**Band gap, ionisation energy and electron affinity of films with (110) faces**

Here are 7 films with (110) faces, with their band gap, ionisation energy and electron affinity as calculated with r2SCAN+D3(BJ) using GPAW 26.7.0. Structural relaxation was done beforehand, with PBE.

```
crystal       crystal structure    film  band gap (eV)  ionisation energy (eV)  electron affinity (eV)
BaO(110)              rock salt  11.9 Å            2.0                    2.76                    0.76
GaSb(110)           zinc blende   8.8 Å            0.8                    4.79                    4.04
CuInS2(110)               I-42d   7.9 Å            0.9                    5.23                    4.36
GaCuSe2(110)              I-42d  10.0 Å            1.2                    5.34                    4.18
ZnGeP2(110)               I-42d   7.8 Å            0.9                    5.56                    4.69
AlN(110)            zinc blende   7.8 Å            2.8                    5.68                    2.88
LiI(110)              rock salt   4.3 Å            4.6                    6.40                    1.79
```

Where the electron affinity is larger, the band gap is mostly smaller. Not every pair fits. With an electron affinity of 4.36 eV, CuInS2(110) is ahead of GaSb(110) at 4.04 eV, but its band gap of 0.9 eV is larger than the 0.8 eV of GaSb(110). Looking at band gap alone, LiI(110) leads with 4.6 eV, and GaSb(110) trails with 0.8 eV.